Calculated surface energy and mean nearest-neighbour distance of films with (010) faces that contain tungsten

The values in the table come from MACE-MPA-0 calculations in MACE 0.3.16 and give the surface energy and mean nearest-neighbour distance of 9 films with (010) faces that contain tungsten.

| crystal | crystal structure | film | surface energy (J/m²) | mean nearest-neighbour distance (Å) |
|---|---|---|---|---|
| YWO4(010) | Cmmm | 10.3 Å | 0.67 | 2.038 |
| IrWO4(010) | Cmmm | 6.8 Å | 0.79 | 2.023 |
| NiWO4(010) | P2/c | 16.9 Å | 1.09 | 1.893 |
| VWSi4(010) | Cmmm | 11.7 Å | 1.89 | 2.531 |
| CoWP(010) | Pnma | 5.6 Å | 2.33 | 2.288 |
| Ta2WCN2(010) | Amm2 | 8.8 Å | 2.36 | 2.121 |
| WMo4(010) | Fmmm | 6.7 Å | 2.91 | 2.705 |
| NbW2(010) | Fmmm | 6.8 Å | 2.92 | 2.740 |
| ReW3(010) | Immm | 6.6 Å | 2.98 | 2.700 |

The mean nearest-neighbour distance and the surface energy largely go together: a larger mean nearest-neighbour distance usually comes with a higher surface energy. YWO4(010) and NiWO4(010) go against this tendency: YWO4(010) has the larger mean nearest-neighbour distance (2.038 Å against 1.893 Å), yet its surface energy is lower (0.67 J/m² against 1.09 J/m²).

Another exception appears with VWSi4(010) and Ta2WCN2(010). The mean nearest-neighbour distance of VWSi4(010) is larger, 2.531 Å compared with 2.121 Å for Ta2WCN2(010), but its surface energy (1.89 J/m²) is lower than that of Ta2WCN2(010) (2.36 J/m²). The mean nearest-neighbour distance ranges from 1.893 Å for NiWO4(010) to 2.740 Å for NbW2(010).